### Computed density, longitudinal speed of sound and maximum zone-centre phonon frequency without LO shift of crystals of space group P4mm that contain platinum

The table below lists density, longitudinal speed of sound and maximum zone-centre phonon frequency without LO shift for 16 crystals of space group P4mm that contain platinum. These are calculated values, obtained with PET-OMat-S using UPET 0.3.1.

| crystal | density (g/cm³) | longitudinal speed of sound (km/s) | max. phonon at Γ, no LO shift (cm⁻¹) |
|---|---|---|---|
| CoPtSi2 | 9.852 | 5.33 | 389.20 |
| Al3NiPtIr | 10.795 | 5.07 | 377.51 |
| Al2CoNi2Pt | 9.502 | 5.04 | 324.68 |
| AlCoCuPt | 11.061 | 4.67 | 303.52 |
| Fe7CoNi5Pt | 9.719 | 5.10 | 278.72 |
| Fe6Co6NiPt | 9.524 | 5.19 | 277.45 |
| Fe5Ni2Pd2Pt | 10.634 | 5.11 | 266.52 |
| MnFe2Ni5Pt2 | 11.438 | 4.93 | 266.17 |
| MnFe4Ni3Pt2 | 11.333 | 5.14 | 266.12 |
| CoNiCuPt | 12.606 | 4.87 | 256.76 |
| Fe3CoNiPt | 10.804 | 5.05 | 256.62 |
| CoNi4Pd2Pt | 11.523 | 4.99 | 256.43 |
| TiNb2Cu6Pt | 9.614 | 4.67 | 247.82 |
| FeNiPtW | 14.996 | 4.83 | 239.62 |
| TaFeNiPt | 14.428 | 4.52 | 234.30 |
| CoNiPdPt | 13.083 | 4.64 | 229.36 |

The density and the maximum zone-centre phonon frequency without LO shift broadly run in opposite directions here. A higher density usually means a lower maximum zone-centre phonon frequency without LO shift, though not in every case. The trend does not hold everywhere. AlCoCuPt has a higher density than TiNb2Cu6Pt (11.061 g/cm³ vs. 9.614 g/cm³), and still its maximum zone-centre phonon frequency without LO shift (303.52 cm⁻¹) is higher than that of TiNb2Cu6Pt (247.82 cm⁻¹). Splitting the table helps here: the 3 crystals that contain aluminium average 335.24 cm⁻¹ in maximum zone-centre phonon frequency without LO shift, the others 266.55 cm⁻¹.